The layer spacing, interlayer binding energy and mean nearest-neighbour distance of sheets that contain gallium

Calculations with PET-OMat-S+D3(BJ) in UPET gave the layer spacing, interlayer binding energy and mean nearest-neighbour distance of 7 sheets that contain gallium. These values are collected in the table.

\begin{tabular}{lrrrr}
\hline
crystal & form & layer spacing (Å) & binding energy of the two layers (J/m²) & mean nearest-neighbour distance (Å) \\
\hline
ScGaS3 & parallel, S over Ga & 9.13 & 0.433 & 2.341 \\
GaTe & turned 180°, Te over a hollow & 8.17 & 0.302 & 2.564 \\
GaInTeS & turned 180°, S over a hollow & 8.08 & 0.303 & 2.604 \\
GaInSeS & parallel, Se over In & 8.03 & 0.294 & 2.511 \\
GaSe & turned 180°, Se over Ga & 7.97 & 0.283 & 2.464 \\
GaInS2 & parallel, S over a deeper S & 7.85 & 0.284 & 2.448 \\
Ga2SeS & parallel, S over Ga & 7.79 & 0.288 & 2.413 \\
\hline
\end{tabular}

ScGaS3 has the largest layer spacing in the table, at 9.13 Å. Ga2SeS has the smallest, at 7.79 Å. The interlayer binding energy tends to follow the layer spacing. It is mostly higher where the layer spacing is larger. GaSe and Ga2SeS break the tendency. With 7.97 Å, the layer spacing of GaSe is larger than the 7.79 Å of Ga2SeS. Its interlayer binding energy, 0.283 J/m², is lower than the 0.288 J/m² of Ga2SeS.